### Crystals of space group R3m: mean nearest-neighbour distances

For 10 crystals of space group R3m, the table gives the mean nearest-neighbour distances. These are calculated values, obtained with PBEsol in the unnamed code. Unlike the other columns, the mean atomic mass comes from the formula alone and needs no calculation.

| crystal | mean nearest-neighbour distance (Å) | mean atomic mass (u) |
|---|---|---|
| GeSnTeS | 2.79 | 87.75 |
| Ca2LiPt | 2.74 | 70.54 |
| Ni3Ag4Ir | 2.60 | 99.97 |
| Al3Ga2SbAs4 | 2.47 | 64.18 |
| ZnCdSeS | 2.44 | 72.21 |
| Si3Ge11 | 2.42 | 63.08 |
| Si4Ge | 2.36 | 36.99 |
| CuAg3Ge4P4S4 | 2.26 | 58.11 |
| NbVSiC | 2.20 | 45.99 |
| Ti7C3N4 | 2.11 | 30.51 |

The largest mean nearest-neighbour distance in the table belongs to GeSnTeS, at 2.79 Å. At the other end, Ti7C3N4 has the smallest mean nearest-neighbour distance, at 2.11 Å. The mean nearest-neighbour distance mostly follows the mean atomic mass. Crystals whose mean atomic mass is higher generally show a larger mean nearest-neighbour distance. The trend does not hold for Ni3Ag4Ir compared with GeSnTeS. Although Ni3Ag4Ir has the higher mean atomic mass, 99.97 u against 87.75 u, its mean nearest-neighbour distance of 2.60 Å is smaller than the 2.79 Å of GeSnTeS.